The table below lists the volume per atom and shear modulus of 6 crystals of space group Pmn2_1, all calculated with PBE+D3(BJ) in VASP.

| crystal | volume per atom (Å³) | shear modulus (GPa) |
|---|---|---|
| AlHO2 | 7.1 | 145.1 |
| W2TeS3 | 19.2 | 45.7 |
| Sb2S2IBr | 27.4 | 13.1 |
| SnO | 18.5 | 13.1 |
| BiSbS2I2 | 29.3 | 12.6 |
| Sb4Te3Se3 | 28.8 | 11.7 |

The shear modulus and the volume per atom mostly pull in opposite directions here: a higher shear modulus usually comes with a smaller volume per atom. W2TeS3 goes against this: its shear modulus is higher than that of SnO (45.7 GPa against 13.1 GPa), yet its volume per atom is larger (19.2 Å³ against 18.5 Å³). No crystal here goes above the shear modulus of AlHO2, which is 145.1 GPa, or below that of Sb4Te3Se3, which is 11.7 GPa. If we split the table, the 3 crystals that contain antimony come to a mean shear modulus of 12.5 GPa, against 68.0 GPa for all others.